## Calculated maximum gap near the Fermi level and maximum atomic spin moment for point defects in crystals that contain magnesium

For 8 point defects in crystals that contain magnesium we calculated the maximum gap near the Fermi level and maximum atomic spin moment with PBE0@PBE in GPAW, and the table collects the results. Before any of this, the structures had already been relaxed with PBEsol.

\begin{tabular}{lrrrr}
\hline
crystal & crystal structure & defect & max. gap near the Fermi level (eV) & max. spin moment of an atom (μB) \\
\hline
Sr2MgH6 & P-3m1 & H vacancy, cell of 26 atoms & 1.9 & 0.04 \\
Mg2NCl & R-3m & Mg vacancy, cell of 27 atoms & 3.0 & 0.16 \\
Mg4AsCl5 & P-62m & S-doped, cell of 30 atoms & 3.0 & 0.19 \\
MgSiN2 & Pna2\_1 & C-doped, cell of 32 atoms & 3.2 & 0.19 \\
Mg2HfSiO6 & R3 & Sb-doped, cell of 40 atoms & 3.0 & 0.22 \\
MgSO4 & Pnma & 3.12\% N & 4.3 & 0.27 \\
Mg3B2O6 & Pnnm & 12.5\% Hg & 3.9 & 0.29 \\
BaLi2MgAsPO8 & P3 & 16.7\% Hg & 3.2 & 0.32 \\
\hline
\end{tabular}

The maximum atomic spin moment spans from 0.04 μB for the H vacancy in Sr2MgH6 up to 0.32 μB for BaLi2MgAsPO8 with 16.7% Hg. Roughly speaking, the crystals that have the larger maximum gap near the Fermi level are also the ones with the larger maximum atomic spin moment, though there are exceptions. MgSO4 with 3.12% N and BaLi2MgAsPO8 with 16.7% Hg go against the trend. MgSO4 with 3.12% N has the larger maximum gap near the Fermi level of the two (4.3 eV versus 3.2 eV), but its maximum atomic spin moment of 0.27 μB is smaller than the 0.32 μB we get for BaLi2MgAsPO8 with 16.7% Hg. If we split the table, the 4 crystals that contain oxygen average 0.28 μB in maximum atomic spin moment, and the others average 0.14 μB.